We ran rSCAN calculations in GPAW on 9 crystals that contain oxygen and collected their band gaps in the table below. The crystal structures were relaxed beforehand with r2SCAN, not with the method used for these values. The mean atomic mass is not a calculated result. It follows directly from the formula.

```
crystal             mean atomic mass (u)  band gap (eV)
LaTiTeO2 (P4/mmm)                  69.28          0.000
HfTa2NbO8 (Imm2)                   63.44          0.000
Y2WO6 (Cmce)                       50.85          0.853
Cu2O (Pn-3m)                       47.70          0.763
Ta2NbVO10 (Pm)                     47.55          1.065
ZrTiSn2O6 (P4/mmm)                 47.25          1.931
Sc3InO6 (Pm)                       34.57          3.305
ZrSi3O8 (Fmm2)                     25.29          5.397
SiO2 (Pccn)                        20.03          6.359
```

On the whole, the mean atomic mass goes down as the band gap goes up. Expect some exceptions. An exception to watch for is Y2WO6. Its band gap of 0.853 eV is above the 0.763 eV of Cu2O, and still its mean atomic mass (50.85 u) is higher than that of Cu2O (47.70 u).